Calculated formation energy and volume per atom of crystals of space group R3m

We start with a table of 17 crystals of space group R3m. Its columns show the formation energy and volume per atom, each calculated with VASP 6.6.1 at the r2SCAN+rVV10 level.

| crystal | formation energy (eV/atom) | volume per atom (Å³) |
|---|---|---|
| NbSiSnC | 0.53 | 16.7 |
| Ge2SnSb2Se6 | −0.24 | 25.9 |
| Ge2C3 | 0.79 | 11.2 |
| Sn4TeS7 | −0.20 | 23.7 |
| AlBN2 | −1.19 | 8.2 |
| AgBiTe2 | 0.00 | 37.2 |
| Si4Ge4Pb3C3 | 0.50 | 19.1 |
| HfSiSnC | 0.22 | 17.2 |
| Si5Ge3Sn2C4 | 0.39 | 16.5 |
| BSbN2 | 0.25 | 10.5 |
| ScBN2 | −0.87 | 10.0 |
| ZnHgTeSe | −0.40 | 28.6 |
| InGe2SbSe5 | −0.33 | 25.1 |
| Zn3GeO4 | −1.46 | 12.1 |
| ZrCrCN | −0.97 | 10.9 |
| Ti2Al3PtRu4 | −0.94 | 13.8 |
| GeC | 0.32 | 12.0 |

The highest formation energy in this table is that of Ge2C3, 0.79 eV/atom, while the lowest is that of Zn3GeO4, −1.46 eV/atom. Knowing the formation energy of a crystal in this table tells us little about its volume per atom. Among the crystals in the table, 4 contain silicon. Their mean formation energy is 0.41 eV/atom, whereas the mean for the others is −0.40 eV/atom.